Calculations with PBEsol in the unnamed plane-wave code gave the maximum atomic spin moment and mean nearest-neighbour distance of 10 crystals that contain barium, which the table reports.

```json
[
  {"crystal": "BaMnPb2", "structure": "I4/mmm", "max. spin moment of an atom (μB)": 3.594, "mean nearest-neighbour distance (Å)": 3.0543},
  {"crystal": "BaCuF4", "structure": "Cmc2_1", "max. spin moment of an atom (μB)": 0.720, "mean nearest-neighbour distance (Å)": 2.0876},
  {"crystal": "BaFeO3", "structure": "cubic perovskite", "max. spin moment of an atom (μB)": 2.779, "mean nearest-neighbour distance (Å)": 2.1039},
  {"crystal": "BaMnSn2", "structure": "I4/mmm", "max. spin moment of an atom (μB)": 3.341, "mean nearest-neighbour distance (Å)": 2.9710},
  {"crystal": "Ba2MoSnP4O16", "structure": "C2/m", "max. spin moment of an atom (μB)": 1.033, "mean nearest-neighbour distance (Å)": 1.6779},
  {"crystal": "Ba2VCrO6", "structure": "P4/mmm", "max. spin moment of an atom (μB)": 1.704, "mean nearest-neighbour distance (Å)": 2.0897},
  {"crystal": "Ba2Mn3As2O2", "structure": "I4/mmm", "max. spin moment of an atom (μB)": 2.979, "mean nearest-neighbour distance (Å)": 2.3134},
  {"crystal": "Ba2VCoO6", "structure": "Pmm2", "max. spin moment of an atom (μB)": 2.192, "mean nearest-neighbour distance (Å)": 2.0204},
  {"crystal": "Ba2Mn2As2O", "structure": "P6_3/mmc", "max. spin moment of an atom (μB)": 3.557, "mean nearest-neighbour distance (Å)": 2.4554},
  {"crystal": "Ba2LaRuO6", "structure": "R-3", "max. spin moment of an atom (μB)": 1.490, "mean nearest-neighbour distance (Å)": 2.1467}
]
```

Of all entries, BaMnPb2 has the largest mean nearest-neighbour distance (3.0543 Å) and Ba2MoSnP4O16 the smallest mean nearest-neighbour distance (1.6779 Å). Ordering the crystals by mean nearest-neighbour distance shows that the maximum atomic spin moment is generally larger where the mean nearest-neighbour distance is larger. Compared with Ba2VCoO6, Ba2LaRuO6 has a larger mean nearest-neighbour distance (2.1467 Å against 2.0204 Å) but a maximum atomic spin moment that is smaller (1.490 μB against 2.192 μB). This pair runs against the tendency. BaCuF4 and BaFeO3 have nearly the same mean nearest-neighbour distance (2.0876 Å and 2.1039 Å) but clearly different maximum atomic spin moments (0.720 μB and 2.779 μB).